## Computed lattice parameter a and Fermi velocity of crystals with the rock-salt structure

Listed below are 17 crystals with the rock-salt structure with their lattice parameter a and Fermi velocity, all calculated with MS2 in GPAW 26.7.0.

| crystal | a (Å) | mean Fermi velocity (×10⁵ m/s) |
|---|---|---|
| HgTe | 5.9908 | 8.77 |
| ScSb | 5.8421 | 7.21 |
| SnAs | 5.6991 | 15.02 |
| HgSe | 5.6941 | 6.27 |
| CeS | 5.6456 | 1.49 |
| ZnTe | 5.6319 | 6.90 |
| AuCl | 5.5370 | 3.25 |
| PdTe | 5.4975 | 9.91 |
| TaSi | 5.1131 | 6.62 |
| CeO | 4.9283 | 2.12 |
| SnC | 4.7290 | 6.47 |
| CdO | 4.6963 | 2.23 |
| ZrN | 4.5663 | 10.32 |
| NbN | 4.3904 | 9.12 |
| TiN | 4.2339 | 7.47 |
| VN | 4.1120 | 4.38 |
| LiO | 4.0442 | 2.44 |

Values of Fermi velocity range from 1.49 ×10⁵ m/s for CeS up to 15.02 ×10⁵ m/s for SnAs. Comparing Fermi velocity with lattice parameter a across the entries reveals no clear pattern. Averaged over the 3 crystals that contain oxygen, the Fermi velocity is 2.26 ×10⁵ m/s. For the rest, it is 7.37 ×10⁵ m/s.